Band gaps across crystals of space group Cm that contain oxygen

The following table covers 8 crystals of space group Cm that contain oxygen and gives their band gaps as calculated with PBE in Quantum ESPRESSO. A prior PBEsol relaxation fixes the structures used here. The mean atomic mass column reflects the formula of each crystal, not a computed value.

| crystal | mean atomic mass (u) | band gap (eV) |
|---|---|---|
| AlGa2InO6 | 37.7 | 2.41 |
| BaMoAsPO8 | 38.9 | 0.00 |
| ZrTiN2O | 36.6 | 1.26 |
| ScAlO3 | 24.0 | 4.04 |
| Hf2TiVO8 | 48.6 | 0.43 |
| Sc2GaInO6 | 37.0 | 2.85 |
| Mn3TlAuO8 | 53.4 | 0.00 |
| Zr2N2O | 45.3 | 1.68 |

In general, where the band gap is larger, the mean atomic mass is lower. One exception is AlGa2InO6 compared with ZrTiN2O. Its band gap is larger (2.41 eV against 1.26 eV), while its mean atomic mass is higher (37.7 u against 36.6 u). These calculations do not establish that every crystal here can be made. Some exist only on paper.